Minimum optical phonon frequency, maximum zone-centre phonon frequency without LO shift and lattice parameter a of crystals of space group Fm-3m that contain fluorine from calculation

We calculated the minimum optical phonon frequency, maximum zone-centre phonon frequency without LO shift and lattice parameter a of 10 crystals of space group Fm-3m that contain fluorine with SevenNet-l3i5 in SevenNet 0.13.0. The results are collected in the table. Only the chemical formula is needed for the mean atomic mass, so it is not a result of the calculations.

\begin{tabular}{lrrrr}
\hline
crystal & min. optical phonon at Γ (cm⁻¹) & mean atomic mass (u) & max. phonon at Γ, no LO shift (cm⁻¹) & a (Å) \\
\hline
Na6Se2ClO8F & 54.8 & 26.57 & 829.1 & 10.50 \\
KNa2TlF6 & -118.9 & 40.34 & 486.2 & 9.30 \\
HfVF6 & 15.6 & 42.93 & 667.9 & 8.24 \\
HfCrF6 & -39.5 & 43.06 & 633.7 & 8.26 \\
RbKCd2F6 & -83.6 & 46.34 & 475.9 & 8.97 \\
HfNbF6 & 35.4 & 48.17 & 560.7 & 8.46 \\
HfTaF6 & 25.4 & 59.18 & 511.9 & 8.35 \\
Tl3RuF6 & -79.4 & 82.82 & 466.6 & 9.34 \\
Tl3IrF6 & -83.0 & 91.93 & 493.2 & 9.32 \\
Tl3BiF6 & -96.4 & 93.61 & 408.6 & 9.79 \\
\hline
\end{tabular}

Crystals with a higher maximum zone-centre phonon frequency without LO shift mostly have a higher minimum optical phonon frequency as well. KNa2TlF6 does not follow this tendency: its maximum zone-centre phonon frequency without LO shift is higher than that of Tl3RuF6 (486.2 cm⁻¹ compared with 466.6 cm⁻¹), yet its minimum optical phonon frequency is lower (−118.9 cm⁻¹ compared with −79.4 cm⁻¹). Na6Se2ClO8F shows the highest minimum optical phonon frequency in the table, 54.8 cm⁻¹, while KNa2TlF6 shows the lowest, −118.9 cm⁻¹. Averaged over the 4 crystals that contain thallium, the minimum optical phonon frequency is −94.4 cm⁻¹, compared with 1.3 cm⁻¹ for the rest. The minimum optical phonon frequency neither rises nor falls consistently down the group in the series HfVF6 15.6 cm⁻¹, HfNbF6 35.4 cm⁻¹, HfTaF6 25.4 cm⁻¹.

In the table of phonon frequencies, imaginary modes are listed as negative values. A structure with such a mode is not stable in the form given.